**Crystals that contain hafnium: product of resistivity and mean free path and basal-plane phonon-limited resistivity at 300 K**

For 9 crystals that contain hafnium, the table gives the product of resistivity and mean free path and basal-plane phonon-limited resistivity at 300 K obtained from PBEsol calculations in the unnamed code.

| crystal | resistivity × mean free path (×10⁻¹⁶ Ω m²) | basal-plane phonon-limited resistivity at 300 K (μΩ cm) |
|---|---|---|
| HfAl2 (I4/mmm) | 12.88 | 15.1 |
| Hf2InC (R3m) | 22.14 | 8.7 |
| HfCu2Si2 (I4/mmm) | 21.21 | 23.2 |
| Hf2TaC3 (I4/mmm) | 12.63 | 16.1 |
| HfPdRuSi2 (I-4m2) | 12.68 | 28.7 |
| HfNbSi2 (R-3m) | 13.33 | 43.6 |
| ZrHf2C2N (P3m1) | 15.31 | 9.5 |
| HfTaCN (P4/mmm) | 7.35 | 15.2 |
| Hf2CN (R-3m) | 10.23 | 10.0 |

The largest product of resistivity and mean free path in the table belongs to Hf2InC (22.14 ×10⁻¹⁶ Ω m²), the smallest to HfTaCN (7.35 ×10⁻¹⁶ Ω m²). No clear link between the basal-plane phonon-limited resistivity at 300 K and the product of resistivity and mean free path appears among these crystals. The 3 crystals that contain nitrogen have a mean product of resistivity and mean free path of 10.96 ×10⁻¹⁶ Ω m², the others one of 15.81 ×10⁻¹⁶ Ω m².